Boron vacancies and their outward shift of the neighbours, maximum gap near the Fermi level and maximum atomic spin moment

We have now calculated the outward shift of the neighbours, maximum gap near the Fermi level and maximum atomic spin moment for 11 boron vacancies, using PBE in VASP 6.6.1, and the results are collected in the table.

```
crystal     crystal structure                                                                 defect  mean outward shift of neighbours (Å)  max. gap near the Fermi level (eV)  max. spin moment of an atom (μB)
KBe2BO3F2                 R32                                            B vacancy, cell of 35 atoms                                   0.1                                 4.7                              0.71
CsBe2BO3F2                R32                                            B vacancy, cell of 35 atoms                                   0.1                                 4.6                              0.71
RbBe2BO3F2                R32                                            B vacancy, cell of 35 atoms                                   0.1                                 4.6                              0.71
BN                   wurtzite  B vacancy, +2.4% biaxial strain in the (0001) plane, cell of 47 atoms                                   0.2                                 4.5                              0.43
Al5BN6                     R3                                            B vacancy, cell of 47 atoms                                   0.4                                 3.6                              0.41
LiGeBO4                   I-4                                            B vacancy, cell of 34 atoms                                   0.2                                 3.5                              0.54
GaBO3                    R-3c                                            B vacancy, cell of 39 atoms                                   0.1                                 2.8                              0.70
AlBN2                      Cm                              B vacancy (site 1 of 2), cell of 31 atoms                                   0.2                                 1.5                              0.60
BAsO4                     I-4                                            B vacancy, cell of 29 atoms                                  -0.1                                 1.5                              0.39
Na3BN2                 P2_1/c                                            B vacancy, cell of 23 atoms                                  -0.8                                 1.2                              0.45
FeBO3                    R-3c                                            B vacancy, cell of 39 atoms                                   0.3                                 0.3                              3.87
```

Of the crystals in the table, the B vacancy in KBe2BO3F2 has the largest maximum gap near the Fermi level, at 4.7 eV, and the B vacancy in FeBO3 the smallest, at 0.3 eV. We see no clear relation between the maximum gap near the Fermi level and the maximum atomic spin moment in this table. Averaged over the 3 crystals that contain beryllium, the maximum gap near the Fermi level is 4.6 eV. The other crystals average 2.4 eV.